Calculated longitudinal speed of sound and bulk modulus for crystals of space group Pm-3m

For 19 crystals of space group Pm-3m, we calculated the longitudinal speed of sound and bulk modulus with PET-OMat-S in UPET, and the results are gathered in the table below. The mean atomic mass is not a calculated result. It follows directly from the chemical formula.

```
crystal      longitudinal speed of sound (km/s)  mean atomic mass (u)  bulk modulus (GPa)
Ti8Mn4BeOs3                               5.641                  73.9               180.5
La4BiSb3                                  3.501                 141.2                47.5
La3LuS4                                   4.381                  90.0                80.1
HfCo3C                                    5.300                  73.5               223.1
Sc3PbB                                    5.521                  70.6                82.6
Ti4CN3                                    9.751                  30.7               264.6
Ca3GeAs                                   4.722                  53.6                32.7
Zn4TeSe3                                  3.783                  78.3                52.2
ZnCr3N                                    6.143                  47.1               152.7
Ca4Te3Se                                  4.110                  77.8                36.8
TaNb3B4                                   6.898                  62.9               228.2
MgIr3N                                    4.771                 123.0               231.1
ZnMo3N                                    6.533                  73.4               237.9
Se                                        3.280                  79.0                56.3
Sc4AsP3                                   6.723                  43.5                92.6
CdSn3O4                                   4.363                  66.6                90.0
MgZn3Se4                                  4.651                  67.0                72.5
Al8CoNi3                                  6.246                  37.6               107.5
Sn3PbS4                                   3.980                  86.4                54.9
```

There is a general tendency for the bulk modulus to be higher in crystals whose longitudinal speed of sound is higher. Not every pair follows this. Although Sc4AsP3 has a higher longitudinal speed of sound than MgIr3N (6.723 km/s against 4.771 km/s), its bulk modulus is lower (92.6 GPa against 231.1 GPa). For the longitudinal speed of sound, the two extremes are Ti4CN3, at 9.751 km/s, and Se, at 3.280 km/s. If we separate out the 4 crystals that contain nitrogen, their longitudinal speed of sound averages 6.800 km/s. For the rest, the average is 4.873 km/s. Although Ca3GeAs and MgIr3N share nearly the same longitudinal speed of sound, 4.722 km/s and 4.771 km/s, they differ clearly in bulk modulus, which is 32.7 GPa for Ca3GeAs and 231.1 GPa for MgIr3N.